Listed here are 11 crystals that contain aluminium together with their transverse speed of sound, bulk modulus and Poisson's ratio. The values come from PET-OMat-S calculations run in UPET.

```
crystal             transverse speed of sound (km/s)  bulk modulus (GPa)  Poisson's ratio
ScAlIn2N4 (R3m)                                 4.02                 186             0.26
Ti6AlNi (Pm-3)                                  3.04                 113             0.32
AlGa4Sb2As3 (R3m)                               2.56                  52             0.24
Al2TeS2 (I4_1md)                                2.35                  25             0.22
Al8AgAu4Pt3 (P1)                                1.90                 110             0.35
Al5Ni2 (C2/m)                                   3.12                 108             0.33
AlGaAg2Te4 (I-4)                                1.73                  41             0.33
Sc2AlIn3N6 (P2/m)                               4.02                 175             0.25
Al3AsP2 (I-4m2)                                 3.98                  77             0.26
Al2RhOs (Heusler)                               3.39                 213             0.26
Al3GaIn2As6 (P3m1)                              2.69                  58             0.26
```

In most cases, a crystal whose bulk modulus is higher also has a higher transverse speed of sound. Compare Ti6AlNi with Al3AsP2: the bulk modulus is 113 GPa for Ti6AlNi and 77 GPa for Al3AsP2, so Ti6AlNi has the higher bulk modulus. Its transverse speed of sound, however, is lower, 3.04 km/s against 3.98 km/s.